# Table of maximum atomic spin moments for crystals that contain oxygen

The 8 crystals that contain oxygen in this table are compared by maximum atomic spin moments. The calculations used PBEsol and were run in SIESTA 5.4.2. All calculations used structures previously relaxed with PBE. The mean atomic mass is not a calculated result. It follows directly from the chemical formula.

```
crystal  structure  max. spin moment of an atom (μB)  mean atomic mass (u)
KRuO4       I4_1/a                               0.5                  34.0
Ti2O3        P-31c                               0.1                  28.7
VO2       P4_2/mnm                               1.0                  27.6
NbV3O8        Cmmm                               1.3                  31.1
MgCoO2          Cm                               2.6                  28.8
Cr3PO7         R3m                               2.9                  27.2
FeO           R-3m                               3.4                  35.9
NbV3O8        P2/m                               1.5                  31.1
```

Of the crystals listed, FeO has the largest maximum atomic spin moment, 3.4 μB, and Ti2O3 has the smallest, 0.1 μB. Here the mean atomic mass and the maximum atomic spin moment do not vary together in any recognizable way.